Here are 18 crystals that contain strontium, and for each one we've got the density of states near the Fermi level and net spin moment per atom, computed with LAK using VASP. All structures had already been relaxed with PBEsol before these calculations.

```json
[
  {"crystal": "SrLaTiFeO6", "structure": "F-43m", "DOS within 0.2 eV of the Fermi level (states/eV per atom)": 0.5, "net moment per atom (μB)": 0.234},
  {"crystal": "Sr2CrFeSe6", "structure": "Fm-3m", "DOS within 0.2 eV of the Fermi level (states/eV per atom)": 0.5, "net moment per atom (μB)": 0.754},
  {"crystal": "Sr2CrCoO6", "structure": "P4/mmm", "DOS within 0.2 eV of the Fermi level (states/eV per atom)": 0.5, "net moment per atom (μB)": 0.464},
  {"crystal": "SrCaScReO6", "structure": "F-43m", "DOS within 0.2 eV of the Fermi level (states/eV per atom)": 0.5, "net moment per atom (μB)": 0.000},
  {"crystal": "Sr2CoCuO6", "structure": "P4/mmm", "DOS within 0.2 eV of the Fermi level (states/eV per atom)": 0.4, "net moment per atom (μB)": 0.305},
  {"crystal": "Sr2MnCoO6", "structure": "P4/mmm", "DOS within 0.2 eV of the Fermi level (states/eV per atom)": 0.4, "net moment per atom (μB)": 0.630},
  {"crystal": "SrCoNO2", "structure": "P4/mmm", "DOS within 0.2 eV of the Fermi level (states/eV per atom)": 0.3, "net moment per atom (μB)": 0.086},
  {"crystal": "Sr2RhO4", "structure": "I4/mmm", "DOS within 0.2 eV of the Fermi level (states/eV per atom)": 0.3, "net moment per atom (μB)": 0.149},
  {"crystal": "Sr2Ir2O5", "structure": "P4/mmm", "DOS within 0.2 eV of the Fermi level (states/eV per atom)": 0.3, "net moment per atom (μB)": 0.233},
  {"crystal": "Sr2FeCoO6", "structure": "P4/mmm", "DOS within 0.2 eV of the Fermi level (states/eV per atom)": 0.3, "net moment per atom (μB)": 0.636},
  {"crystal": "Sr2HfRuO6", "structure": "I4/m", "DOS within 0.2 eV of the Fermi level (states/eV per atom)": 0.3, "net moment per atom (μB)": 0.200},
  {"crystal": "Sr2VO4", "structure": "I4/mmm", "DOS within 0.2 eV of the Fermi level (states/eV per atom)": 0.3, "net moment per atom (μB)": 0.143},
  {"crystal": "SrFeO2", "structure": "P4/mmm", "DOS within 0.2 eV of the Fermi level (states/eV per atom)": 0.3, "net moment per atom (μB)": 0.896},
  {"crystal": "SrCaRu2O6", "structure": "I-42m", "DOS within 0.2 eV of the Fermi level (states/eV per atom)": 0.3, "net moment per atom (μB)": 0.400},
  {"crystal": "SrCaScIrO6", "structure": "F-43m", "DOS within 0.2 eV of the Fermi level (states/eV per atom)": 0.2, "net moment per atom (μB)": 0.200},
  {"crystal": "SrRuO3", "structure": "cubic perovskite", "DOS within 0.2 eV of the Fermi level (states/eV per atom)": 0.2, "net moment per atom (μB)": 0.427},
  {"crystal": "Sr2TiRuO6", "structure": "I4/m", "DOS within 0.2 eV of the Fermi level (states/eV per atom)": 0.2, "net moment per atom (μB)": 0.200},
  {"crystal": "BaSrRuO4", "structure": "I4mm", "DOS within 0.2 eV of the Fermi level (states/eV per atom)": 0.2, "net moment per atom (μB)": 0.286}
]
```

The largest net spin moment per atom in the table belongs to SrFeO2, at 0.896 μB, and the smallest to SrCaScReO6, at 0.000 μB. If you try to line up density of states near the Fermi level against net spin moment per atom here, no pattern really shows up. If you split off the 4 crystals that contain iron, their average net spin moment per atom is 0.630 μB, compared with 0.266 μB for the others.